For 17 crystals of three elements, the estimated Vickers hardnesses were calculated with GFN1-xTB using tblite, and the results are collected below. Unlike the other columns, the mean atomic mass is not computed but simply read off from the formula.

| crystal | structure | estimated Vickers hardness (GPa) | mean atomic mass (u) |
|---|---|---|---|
| GaInAs2 | P-4m2 | 2.9 | 84 |
| In3AsP2 | Cm | 3.3 | 80 |
| In6P5N | C222 | 3.8 | 71 |
| AlGa2As3 | Pm | 4.0 | 65 |
| GaAlAs2 | R3m | 4.4 | 62 |
| Al4SbP3 | P-43m | 4.7 | 40 |
| Al2AsP | Pmn2_1 | 5.0 | 40 |
| Si4Ge5Sn | I-4m2 | 5.0 | 59 |
| Si4Ge3Sn | P-43m | 5.1 | 56 |
| Al3AsP2 | Cc | 5.3 | 36 |
| Si4Ge5Sn | Imm2 | 5.4 | 59 |
| Si4Ge5Sn | I-4 | 5.5 | 59 |
| Al5AsP4 | Cm | 5.5 | 33 |
| Al6AsP5 | Cm | 5.5 | 33 |
| Si8GeSn | R3m | 5.7 | 42 |
| B3AsP2 | Cm | 20.4 | 28 |
| B4AsN3 | P-43m | 32.7 | 20 |

The estimated Vickers hardness mostly falls as the mean atomic mass rises. Si4Ge5Sn (Imm2) does not fit this tendency. Its mean atomic mass is higher than that of Al4SbP3 (59 u against 40 u), yet its estimated Vickers hardness is higher (5.4 GPa against 4.7 GPa).